Listed below are 6 sheets that contain indium together with their effective hole mass and effective electron mass. All values were calculated with LDA using CP2K 2026.2. The crystal structures had been relaxed with PBE+D3(BJ) before these calculations.

```
crystal             form  hole mass (mₑ)  electron mass (mₑ)
In6TeSe4S   single layer            0.29                0.17
InBi2SbTe6  single layer            0.29                0.31
Ga2In4Se5S      2 layers            2.37                0.15
In2SeS          3 layers            1.71                0.15
GaIn5Se5S       2 layers            2.25                0.15
InS             3 layers            1.28                0.33
```

In general, the effective electron mass is smaller where the effective hole mass is larger. This does not hold for every pair. InS has a larger effective hole mass than In6TeSe4S (1.28 mₑ against 0.29 mₑ), but a larger effective electron mass (0.33 mₑ against 0.17 mₑ).